The following 9 crystals of space group R-3m are listed with their mean nearest-neighbour distance and density, as calculated in VASP 6.6.1 with r2SCAN. The mean atomic mass is not a calculated result. It follows from the formula.

| crystal | mean nearest-neighbour distance (Å) | density (g/cm³) | mean atomic mass (u) |
|---|---|---|---|
| CrB3 | 1.827 | 4.44 | 21.1 |
| Zr3Hf2CN4 | 2.285 | 9.64 | 69.9 |
| Ag3P | 2.391 | 5.50 | 88.6 |
| Al4Ni2Rh | 2.437 | 5.79 | 46.9 |
| AlCu6Ir | 2.484 | 10.20 | 75.1 |
| In6Te | 2.792 | 5.35 | 116.6 |
| HgSn3S4 | 2.855 | 6.05 | 85.6 |
| Rb4Au7Sn2 | 2.939 | 8.20 | 150.6 |
| Bi | 3.072 | 9.48 | 209.0 |

Mean nearest-neighbour distance ranges from 1.827 Å for CrB3 to 3.072 Å for Bi. As a tendency, mean atomic mass is higher in crystals whose mean nearest-neighbour distance is larger. Against the tendency: mean nearest-neighbour distance 2.484 Å for AlCu6Ir and 2.391 Å for Ag3P, mean atomic mass 75.1 u and 88.6 u. The mean atomic mass of AlCu6Ir is thus lower despite its larger mean nearest-neighbour distance.